### Table of mean nearest-neighbour distances for crystals that contain antimony

Calculated quantities: mean nearest-neighbour distances. Set: 9 crystals that contain antimony. Method: PET-OMat-S. Program: UPET 0.3.1. Unlike the other quantities, the mean atomic mass requires no calculation of the crystal. It is fixed by the formula.

| crystal | structure | mean nearest-neighbour distance (Å) | mean atomic mass (u) |
|---|---|---|---|
| Al6Sb3As2P | P3m1 | 2.533 | 59.0 |
| Ga2SbN | P-4m2 | 2.253 | 68.8 |
| Al3Ga2Sb2As3 | R3m | 2.538 | 68.9 |
| Mg2Cu2SnSb | P-4m2 | 2.694 | 69.4 |
| ScAlSb2 | P3m1 | 2.738 | 78.9 |
| In4BSb2P3 | R3m | 2.517 | 80.7 |
| MnCu7Sb4 | Amm2 | 2.621 | 82.2 |
| Ga2InSb3 | P3m1 | 2.721 | 103.3 |
| In2Au2SnSb | R3m | 2.913 | 144.0 |

- In general, where the mean nearest-neighbour distance is larger, the mean atomic mass is higher too.
- Compare Al3Ga2Sb2As3 (mean nearest-neighbour distance 2.538 Å, mean atomic mass 68.9 u) with In4BSb2P3 (mean nearest-neighbour distance 2.517 Å, mean atomic mass 80.7 u). Here the crystal with the larger mean nearest-neighbour distance has the lower mean atomic mass.
- Of all entries, In2Au2SnSb has the largest mean nearest-neighbour distance, 2.913 Å, and Ga2SbN the smallest, 2.253 Å.